The table below lists formation energy and volume per atom for 15 crystals that contain tellurium, calculated with PBEsol in the unnamed code.

```
crystal              formation energy (eV/atom)  volume per atom (Å³)
FeRuTeC (Pmn2_1)                           0.43                 14.66
Ag2GeTe3 (Cmc2_1)                         −0.01                 30.30
Al4TeSeC2 (R3m)                           −0.09                 17.67
Ge4Te3Se (R3m)                            −0.12                 25.34
Hg2TeS (P-4m2)                            −0.14                 29.74
Ga3InTe4 (I-42m)                          −0.19                 27.36
Ga2HgTe4 (I-42m)                          −0.26                 31.01
Ga2Cu2Te3S (C2)                           −0.31                 24.38
ZnCd2Te3 (Cc)                             −0.38                 31.91
Ta2NbTe6 (C2/m)                           −0.42                 25.51
Sn3Pb3Te2SeS3 (Cm)                        −0.43                 27.52
Ta4GaTe4Se4 (F-43m)                       −0.59                 24.48
NaLiTe2 (P3m1)                            −0.65                 27.93
WTeO6 (Pmma)                              −1.46                 13.60
Ti3CuAgP6TeO24 (R3)                       −2.21                 13.02
```

Across these crystals, volume per atom and formation energy vary without a clear connection. At the top of the volume per atom range is ZnCd2Te3 with 31.91 Å³. At the bottom is Ti3CuAgP6TeO24 with 13.02 Å³.